We used VASP 6.6.1 with PBEsol to calculate the effective electron mass and elastic constant C12 of 12 crystals that contain sulfur. The table shows what came out.

```
crystal             electron mass (mₑ)  C12 (GPa)
Al2CuAgS4 (I-42m)                0.211         75
ZnAl2S4 (spinel)                 0.408         74
Zn3BeS4 (P3m1)                   0.211         59
Zn3BeSeS3 (P3m1)                 0.188         56
ZnAlPS (R3m)                     0.201         54
Zn2Cd4Se3S3 (P3m1)               0.092         47
Be3HgSe2S2 (P3m1)                0.264         46
Mg3Se2S (I-4m2)                  0.208         30
SiS2 (P3_221)                    0.518         29
BaHgS2 (R-3m)                    0.399         20
Na2Mg2CS (P4mm)                  0.171          6
GeCS4 (I-4)                      0.813          3
```

Of all the crystals in the table, Al2CuAgS4 has the highest elastic constant C12 (75 GPa) and GeCS4 the lowest (3 GPa). For these crystals, the elastic constant C12 does not follow the effective electron mass in any obvious way.

Calculations like these do not tell us whether all of these crystals can actually be made, and some of them exist only on paper.